**Crystals of space group P-6m2, calculated density of states near the Fermi level, Fermi velocity and minimum optical phonon frequency**

The table lists the density of states near the Fermi level, Fermi velocity and minimum optical phonon frequency of 6 crystals of space group P-6m2, calculated with r2SCAN in GPAW.

| crystal | DOS within 0.2 eV of the Fermi level (states/eV per atom) | mean Fermi velocity (×10⁵ m/s) | min. optical phonon at Γ (cm⁻¹) |
|---|---|---|---|
| CaAlSi | 0.32 | 6.793 | 116.0 |
| BaAlPb | 0.49 | 5.833 | -59.9 |
| BaAlGe | 0.46 | 5.105 | 56.0 |
| BaAlSi | 0.46 | 4.982 | 118.5 |
| TaNbP2 | 0.16 | 4.165 | 185.2 |
| BaAlGa | 0.59 | 3.447 | 85.7 |

The minimum optical phonon frequency is highest for TaNbP2 (185.2 cm⁻¹) and lowest for BaAlPb (-59.9 cm⁻¹). Density of states near the Fermi level and minimum optical phonon frequency mostly run opposite: a higher density of states near the Fermi level usually means a lower minimum optical phonon frequency. An exception: the density of states near the Fermi level of BaAlSi is higher than that of CaAlSi (0.46 states/eV per atom against 0.32 states/eV per atom), but its minimum optical phonon frequency is higher (118.5 cm⁻¹ against 116.0 cm⁻¹). The phonon table uses negative numbers to denote imaginary frequencies. An imaginary frequency means the structure is unstable in the form considered.